## Point defects in crystals that contain lanthanum: density of states near the Fermi level, substitution energy, distance to the site's neighbours and change in volume per atom

For 6 point defects in crystals that contain lanthanum, density of states near the Fermi level, substitution energy, distance to the site's neighbours and change in volume per atom were computed at the PBE level with VASP, as listed below.

```
crystal     crystal structure                      defect  DOS within 0.4 eV of the Fermi level (states/eV per atom)  substitution energy (eV)  mean distance to neighbours (Å)  change in volume (%)
LaRu3B2                P6/mmm   C-doped, cell of 36 atoms                                                       0.70                       0.9                            2.155                  −0.4
La2Mg17              P6_3/mmc  Zn-doped, cell of 38 atoms                                                       0.46                      −0.2                            3.184                  −1.2
LaNiBN                 P4/nmm  Fe-doped, cell of 32 atoms                                                       0.39                       0.2                            2.082                  −0.2
Li4La2InTl               R-3m  Si-doped, cell of 32 atoms                                                       0.35                       0.0                            3.021                  −2.3
LaAl3Au                  I4mm  Pt-doped, cell of 25 atoms                                                       0.33                      −1.0                            2.492                  −0.4
LaCu2Si2               I4/mmm  As-doped, cell of 25 atoms                                                       0.25                      −0.3                            2.556                   0.7
```

C-doped LaRu3B2 has the highest density of states near the Fermi level in the table, 0.70 states/eV per atom, and As-doped LaCu2Si2 the lowest, 0.25 states/eV per atom. A higher density of states near the Fermi level tends to go with a higher substitution energy in this set. Counterexample: Zn-doped La2Mg17, density of states near the Fermi level 0.46 states/eV per atom, substitution energy −0.2 eV, against Fe-doped LaNiBN, density of states near the Fermi level 0.39 states/eV per atom, substitution energy 0.2 eV. The density of states near the Fermi level is higher for Zn-doped La2Mg17, the substitution energy lower. Energies are given for neutral defects, with atoms exchanged with the pure elements.